## Data on films with (11-20) faces: density of states near the Fermi level and work function

All density of states near the Fermi level and work function values for the 19 films with (11-20) faces below were calculated in VASP 6.6.1 at the r2SCAN level. The geometries were taken from an earlier relaxation with PBEsol.

| crystal | crystal structure | film | DOS within 0.2 eV of the Fermi level (states/eV per atom) | work function (eV) |
|---|---|---|---|---|
| Li5In4(11-20) | P-3m1 | 4.7 Å | 0.255 | 3.2 |
| Nb2CS(11-20) | P6_3/mmc | 4.9 Å | 0.441 | 3.8 |
| Ce2NiSi3(11-20) | P-6m2 | 4.0 Å | 1.605 | 4.0 |
| SrGaCu2(11-20) | R-3m | 8.5 Å | 0.612 | 3.6 |
| NbSi2C3(11-20) | P3m1 | 7.9 Å | 0.199 | 4.2 |
| Al5NiCuPt2(11-20) | P3m1 | 4.0 Å | 0.508 | 4.5 |
| TaNbC2(11-20) | P-6m2 | 7.6 Å | 0.353 | 3.8 |
| HfTa(11-20) | R-3m | 9.1 Å | 1.207 | 3.3 |
| Al3Co(11-20) | R-3m | 4.2 Å | 0.403 | 4.2 |
| CoPdO2(11-20) | R-3m | 7.0 Å | 0.314 | 4.7 |
| AlNiCu2(11-20) | R-3m | 5.2 Å | 0.718 | 4.3 |
| PdIr(11-20) | R-3m | 6.8 Å | 1.596 | 4.8 |
| Al5Ag2(11-20) | R-3m | 7.2 Å | 0.312 | 4.1 |
| AlWN2(11-20) | P3m1 | 8.9 Å | 0.252 | 3.6 |
| Co2AsI(11-20) | P-6m2 | 7.2 Å | 1.050 | 4.5 |
| Nb3VN4(11-20) | P-6m2 | 5.8 Å | 0.579 | 3.9 |
| ZrN(11-20) | NiAs type | 11.1 Å | 0.535 | 3.9 |
| HfMoN2(11-20) | P-6m2 | 6.0 Å | 0.842 | 4.0 |
| Y(11-20) | hcp | 3.6 Å | 2.742 | 2.8 |

The work function and the density of states near the Fermi level show no clear relation to each other in this table.